### Minimum direct gaps for a set of crystals that contain tin

The minimum direct gaps of 9 crystals that contain tin were computed with GPAW, using TASK, and are shown in the following table. Before these calculations, all structures were relaxed with LDA. The mean atomic mass in the table is not a result of the calculations. It follows directly from the formula.

```
crystal    structure  mean atomic mass (u)  minimum direct gap (eV)
SnF2        fluorite                  52.2                      4.7
SnO2        I4_1/amd                  50.2                      3.9
ZrSnO4          Cmmm                  45.7                      3.8
Sr2HfSnO6       I4/m                  56.8                      6.1
TiSnPb2O6       P4mm                  67.7                      3.6
SnS2           I-42d                  60.9                      2.8
Sr2HfSnO6     P4/mmm                  56.8                      5.9
Ba2TiSnO6       P4mm                  53.7                      4.1
Mg2SiSnN4        I-4                  31.4                      3.9
```

In this table, the mean atomic mass and the minimum direct gap show no clear relation. The minimum direct gap ranges from 2.8 eV for SnS2 to 6.1 eV for Sr2HfSnO6 (I4/m).